Computed values for gallium-doped crystals: distance to the site's neighbours and change in volume per atom

For 8 gallium-doped crystals, the distance to the site's neighbours and change in volume per atom were calculated with MACE-MPA-0, using MACE 0.3.16, and are collected in the table below.

| crystal | crystal structure | defect | mean distance to neighbours (Å) | change in volume (%) |
|---|---|---|---|---|
| Y2Si2O7 | C2/m | Ga-doped, cell of 33 atoms | 1.836 | 2.540 |
| BP | zinc blende | Ga-doped, cell of 54 atoms | 2.216 | 1.838 |
| NiSi2 | fluorite | Ga-doped, cell of 24 atoms | 2.409 | 0.619 |
| MgZnO2 | I-42d | Ga-doped, +0.75% biaxial strain in the (001) plane, cell of 32 atoms | 1.901 | 0.168 |
| Ru | hcp | Ga-doped, cell of 36 atoms | 2.728 | 0.164 |
| Hf4Al3 | P6/mmm | Ga-doped, cell of 28 atoms | 2.925 | −0.303 |
| AuPt3 | Cmmm | Ga-doped, cell of 32 atoms | 2.782 | −0.739 |
| LiIn3 | Cu3Au type | Ga-doped, cell of 32 atoms | 3.176 | −1.037 |

With 2.540 %, the change in volume per atom of Ga-doped Y2Si2O7 is the largest in the table. The change in volume per atom of Ga-doped LiIn3, −1.037 %, is the smallest. On the whole, the change in volume per atom and the distance to the site's neighbours move in opposite directions: where the change in volume per atom is larger, the distance to the site's neighbours is mostly smaller. The trend does not hold for Ga-doped BP and Ga-doped MgZnO2. Although Ga-doped BP has the larger change in volume per atom, 1.838 % compared with 0.168 %, its distance to the site's neighbours of 2.216 Å is larger than that of Ga-doped MgZnO2, 1.901 Å.